We calculate the lattice parameter a and density of 8 crystals of space group P6_222 that contain germanium with PBEsol, using the unnamed plane-wave code, and collect the results below.

```
crystal  a (Å)  density (g/cm³)
NbGe2     4.94            8.306
WGe2      4.79           12.198
GeO2      5.38            3.522
GeSe2     6.92            3.744
TiGe2     4.88            6.909
TaGe2     4.94           11.419
VGe2      4.75            7.640
GeS2      6.51            2.629
```

The lattice parameter a ranges from 4.75 Å for VGe2 up to 6.92 Å for GeSe2. A larger lattice parameter a usually goes with a lower density in this set. The trend fails for TaGe2 against VGe2: TaGe2 leads in lattice parameter a (4.94 Å against 4.75 Å), but its density is higher (11.419 g/cm³ against 7.640 g/cm³). Moving one element down its group, the lattice parameter a rises at each step: GeO2 5.38 Å, GeS2 6.51 Å, GeSe2 6.92 Å.